The table lists the band gap and formation energy of 9 crystals of space group P2_1/m that contain arsenic, all calculated with PBE in VASP.

| crystal | band gap (eV) | formation energy (eV/atom) |
|---|---|---|
| Mn2CuAgAs2 | 0.0 | -0.004 |
| In2AsP | 0.0 | -0.117 |
| TaMoAs2 | 0.0 | -0.344 |
| LaAsTe3 | 0.0 | -0.727 |
| K6InAs3 | 0.3 | -0.406 |
| Cs6InAs3 | 0.5 | -0.390 |
| LaAsSe3 | 0.6 | -1.040 |
| LaAsS3 | 1.4 | -1.161 |
| LaAsO3 | 2.7 | -2.460 |

In most cases, a larger band gap went with a lower formation energy. One counterexample was Cs6InAs3, whose band gap of 0.5 eV was larger than that of LaAsTe3, at 0.0 eV. Its formation energy, -0.390 eV/atom, was nevertheless higher than the -0.727 eV/atom found for LaAsTe3. Splitting the table into the 4 crystals that contain lanthanum and the rest gave mean band gaps of 1.2 eV and 0.2 eV.